Calculations with r2SCAN in the unnamed plane-wave code give the maximum gap near the Fermi level and distance to the site's neighbours listed below for 17 point defects in crystals that contain tellurium.

```
crystal      crystal structure                             defect  max. gap near the Fermi level (eV)  mean distance to neighbours (Å)
Cs2MnTe2                  C2/c         Rb-doped, cell of 30 atoms                                 2.6                            3.995
Ga2TeSe2                I4_1md         As-doped, cell of 30 atoms                                 1.7                            2.447
MgZn2Te3                  Imm2         In-doped, cell of 30 atoms                                 1.7                            2.940
Zn5CdTeSe5                  Cm                           6.67% Cu                                 1.4                            2.429
WTeSe                        –  Cl-doped, sheet, cell of 36 atoms                                 1.3                            2.524
Ga2Te5                    I4/m                             25% Zn                                 1.2                            2.668
ZnCdTe2                   P3m1                           11.1% In                                 1.1                            2.895
BiSbTeSe2                    –  Pb-doped, sheet, cell of 35 atoms                                 1.0                            3.120
SiBiTe3                      –                    16.7% Sn, sheet                                 1.0                            3.116
Zn4Cd2Te3S3                 Cm         In-doped, cell of 36 atoms                                 1.0                            2.710
Pb2TeSe                    P-1         As-doped, cell of 32 atoms                                 0.8                            3.017
TlAgTe                    Pnma         As-doped, cell of 24 atoms                                 0.7                            2.625
Sn2Pb4Te5Se               P3m1         Sb-doped, cell of 36 atoms                                 0.6                            3.074
GaCuTeSe            I2_12_12_1          P-doped, cell of 32 atoms                                 0.6                            2.285
AuSbTe                    C2/c          P-doped, cell of 36 atoms                                 0.4                            3.081
Ga4SnSb2Te               I-42m         As-doped, cell of 32 atoms                                 0.4                            2.504
Sc2GeTe2Se2               Imm2                             25% As                                 0.3                            2.706
```

The distance to the site's neighbours and the maximum gap near the Fermi level show no clear relation in this table. Separating the 4 crystals that contain gallium from the rest gives a mean distance to the site's neighbours of 2.476 Å for the former and 2.941 Å for the latter.